### Computed outward shift of the neighbours and maximum shift of a host atom in titanium vacancies

The table lists 13 titanium vacancies with their outward shift of the neighbours and maximum shift of a host atom, all calculated with r2SCAN in the unnamed plane-wave code.

```
crystal    crystal structure                                                       defect  mean outward shift of neighbours (Å)  max. shift of a host atom (Å)
NaTiO2                   R3m                                 Ti vacancy, cell of 27 atoms                                  0.18                          0.491
ZrTi3O8                   P2                   Ti vacancy (site 1 of 3), cell of 23 atoms                                  0.15                          0.556
Ti3NbO8                 Cmmm                   Ti vacancy (site 2 of 2), cell of 23 atoms                                  0.14                          0.183
Ti2O3                   R-3c                                 Ti vacancy, cell of 39 atoms                                  0.12                          0.174
Ti4HgPbC2              P-6m2                   Ti vacancy (site 1 of 2), cell of 31 atoms                                  0.10                          0.101
HfTi5W2C8               C2/m                   Ti vacancy (site 3 of 3), cell of 31 atoms                                  0.10                          0.116
Ti2NbAl9                C2/m                                 Ti vacancy, cell of 35 atoms                                 -0.01                          0.148
Ti5Ni4P4                I4/m                  Ti vacancy (11-fold site), cell of 25 atoms                                 -0.01                          0.054
Ti3Mn8Al                P3m1  Ti vacancy (next to 1 Al, 12 Mn and 3 Ti), cell of 35 atoms                                 -0.03                          0.152
Ti6Ga2C               P4/mmm                  Ti vacancy (12-fold site), cell of 35 atoms                                 -0.03                          0.206
TiAl2                   Cmmm                                 Ti vacancy, cell of 35 atoms                                 -0.03                          0.115
TiMo                    Cmmm                                 Ti vacancy, cell of 31 atoms                                 -0.04                          0.148
BaTiAg2S4               I222                                 Ti vacancy, cell of 31 atoms                                 -0.44                          0.810
```

Of the crystals in the table, the Ti vacancy in BaTiAg2S4 has the largest maximum shift of a host atom, 0.810 Å, and the Ti vacancy in Ti5Ni4P4 the smallest, 0.054 Å. Knowing the outward shift of the neighbours of a crystal in this set says little about its maximum shift of a host atom.